For 13 crystals that contain indium, the following table gives the minimum direct gaps as calculated with rev-vdW-DF2 in CP2K. All calculations start from crystal structures relaxed with r2SCAN. Unlike the other columns, the mean atomic mass needs no calculation: it comes straight from the formula.

| crystal | structure | mean atomic mass (u) | minimum direct gap (eV) |
|---|---|---|---|
| Sc5InN6 | Cm | 35.3 | 1.822 |
| In2Ge2O7 | Fd-3m | 44.3 | 1.470 |
| ScInN2 | Pmmn | 46.9 | 1.926 |
| YScIn4N6 | Cm | 56.4 | 1.463 |
| GaInS3 | C2/m | 56.1 | 0.622 |
| Al2GaInO6 | Cm | 33.5 | 2.459 |
| Al5InN6 | Cm | 27.8 | 2.680 |
| InI | Cmcm | 120.9 | 1.331 |
| LiInSe2 | Pna2_1 | 69.9 | 1.600 |
| AlInAsP | Pm | 61.9 | 0.922 |
| Ga2In2AsP3 | Pmm2 | 67.1 | 0.425 |
| Sc3In2N5 | Immm | 43.5 | 1.113 |
| Sc3Al2InN6 | C2 | 32.3 | 1.723 |

Looking down the minimum direct gap column, the largest value belongs to Al5InN6 (2.680 eV) and the smallest to Ga2In2AsP3 (0.425 eV). A larger minimum direct gap mostly goes with a lower mean atomic mass in this table, although the trend is not strict. LiInSe2 goes against this: its minimum direct gap is larger than that of GaInS3 (1.600 eV against 0.622 eV), yet its mean atomic mass is higher (69.9 u against 56.1 u).